Distance to the site's neighbours and change in volume per atom for a set of point defects in crystals that contain carbon

Calculations with PET-OMAD-S in UPET 0.3.1 provided the distance to the site's neighbours and change in volume per atom of the 9 point defects in crystals that contain carbon in the table.

| crystal | crystal structure | defect | mean distance to neighbours (Å) | change in volume (%) |
|---|---|---|---|---|
| TaNbC | P3m1 | 11.1% V | 2.088 | -1.189 |
| Hf2Ti2CN | Pm | 12.5% V | 2.096 | -2.354 |
| TaSiC2 | P3m1 | 5.56% P | 2.322 | 2.223 |
| Ta6AlSiC4 | P-6m2 | As-doped, cell of 48 atoms | 2.667 | 0.277 |
| Si3C | C2/m | O-doped, cell of 32 atoms | 1.438 | -1.519 |
| Ti4CN3 | R-3m | 16.7% O | 2.173 | 0.412 |
| Si3GeSnC3 | P3m1 | P-doped, cell of 32 atoms | 1.807 | -0.020 |
| TiNbCN | P4/mmm | Ta-doped, cell of 32 atoms | 2.159 | -0.055 |
| Cr2AlC | P6_3/mmc | Sn-doped, cell of 32 atoms | 2.771 | 1.612 |

The distance to the site's neighbours tends to increase with the change in volume per atom: crystals whose change in volume per atom is larger mostly have a larger distance to the site's neighbours. Although the change in volume per atom of P-doped Si3GeSnC3 (-0.020 %) is larger than that of Hf2Ti2CN with 12.5% V (-2.354 %), the distance to the site's neighbours of P-doped Si3GeSnC3 (1.807 Å) is smaller than that of Hf2Ti2CN with 12.5% V (2.096 Å). The largest distance to the site's neighbours in the table is found for Sn-doped Cr2AlC, with 2.771 Å. The smallest distance to the site's neighbours is that of O-doped Si3C, with 1.438 Å.